## Table of formation energy, mean nearest-neighbour distance and density for crystals of space group P-3m1

The table lists the formation energy, mean nearest-neighbour distance and density of 8 crystals of space group P-3m1, calculated with PET-OMat-S in UPET 0.3.1.

| crystal | formation energy (eV/atom) | mean nearest-neighbour distance (Å) | density (g/cm³) |
|---|---|---|---|
| TaNb2Ru9 | -0.13 | 2.7554 | 11.916 |
| TiTa | 0.14 | 2.8911 | 10.531 |
| NiCuSb2 | -0.15 | 2.6034 | 8.107 |
| VMoN2 | -0.81 | 2.1014 | 7.729 |
| Mg2CdN2 | -0.27 | 2.2010 | 4.812 |
| YAl2Ge2 | -0.42 | 2.6484 | 4.535 |
| Cs3Sb2Cl9 | -1.62 | 2.8799 | 3.163 |
| SrCaMg2H8 | -0.22 | 1.9142 | 1.528 |

Of all the crystals listed, TiTa has the highest formation energy (0.14 eV/atom) and Cs3Sb2Cl9 the lowest (-1.62 eV/atom). In most cases, a crystal with a higher formation energy also has a higher density. The tendency does not hold for SrCaMg2H8 and VMoN2: SrCaMg2H8 has the higher formation energy, -0.22 eV/atom against -0.81 eV/atom, but a lower density, 1.528 g/cm³ against 7.729 g/cm³.